Calculated density, volume per atom and formation energy across crystals that contain phosphorus

The table lists the density, volume per atom and formation energy of 13 crystals that contain phosphorus, which we calculate with PET-OMAD-S in UPET 0.3.1.

| crystal | structure | density (g/cm³) | volume per atom (Å³) | formation energy (eV/atom) |
|---|---|---|---|---|
| La2PN | R-3m | 6.024 | 22.244 | -1.28 |
| Sr3SbP | Pmm2 | 3.474 | 39.731 | -0.86 |
| V2PC | P6_3/mmc | 5.579 | 10.779 | -0.80 |
| Al3Ga2P5 | I-4m2 | 3.066 | 20.327 | -0.50 |
| Al2AsP | Pmc2_1 | 3.069 | 21.623 | -0.49 |
| Al2InP2N | I-4m2 | 3.821 | 17.727 | -0.47 |
| Al2Ga3P5 | R3m | 3.427 | 20.255 | -0.47 |
| Li2GaPTe | P4/mmm | 4.094 | 19.645 | -0.47 |
| Al4SbAs2P | Pmm2 | 3.611 | 23.599 | -0.37 |
| Ga2InAsP2 | I-4m2 | 4.775 | 22.672 | -0.29 |
| Al2In2SbP3 | Amm2 | 4.170 | 24.800 | -0.25 |
| In5As2P3 | I-4m2 | 5.118 | 26.504 | -0.20 |
| Ga3B2P5 | R3m | 3.890 | 16.462 | -0.19 |

At 39.731 Å³, the volume per atom of Sr3SbP exceeds that of every other crystal here, and at 10.779 Å³, the volume per atom of V2PC falls below all the rest. We find no clear link between the volume per atom and the formation energy in this set. The volume per atom barely separates La2PN (22.244 Å³) from Ga2InAsP2 (22.672 Å³), yet their formation energy differs clearly, at -1.28 eV/atom and -0.29 eV/atom.